### Calculated shear modulus and transverse speed of sound for crystals of space group R3c

For 16 crystals of space group R3c, the shear modulus and transverse speed of sound were calculated with MACE-MPA-0 in MACE 0.3.16 and collected in the table below.

```
crystal  shear modulus (GPa)  transverse speed of sound (km/s)
Ag3AsO3                 14.8                               1.4
NaBiO3                  43.5                               2.5
NaNbO3                  40.1                               3.0
ZrCdO3                  59.2                               3.1
VInO3                   61.6                               3.2
MnSnO3                  66.8                               3.4
LiTaO3                  83.4                               3.4
VGaO3                   67.9                               3.5
ScInO3                  71.4                               3.6
MnGeO3                  73.9                               3.7
ScGaO3                  75.2                               3.9
CuSiO3                 100.2                               4.4
TiAlO3                  81.2                               4.4
AlFeO3                  89.0                               4.4
MgTiO3                  75.7                               4.5
ScAlO3                 102.8                               5.1
```

The crystals with the higher transverse speed of sound generally also had the higher shear modulus. An exception was MnGeO3: its transverse speed of sound of 3.7 km/s was higher than the 3.4 km/s of LiTaO3, yet its shear modulus, 73.9 GPa, was lower than that of LiTaO3, 83.4 GPa. The tendency did not hold for MgTiO3 and CuSiO3 either. Of the two, MgTiO3 had the higher transverse speed of sound (4.5 km/s, against 4.4 km/s for CuSiO3), and yet the shear modulus of MgTiO3, 75.7 GPa, was lower than the 100.2 GPa of CuSiO3. No crystal in the table exceeded ScAlO3 in shear modulus, which came to 102.8 GPa, and none fell below Ag3AsO3, at 14.8 GPa.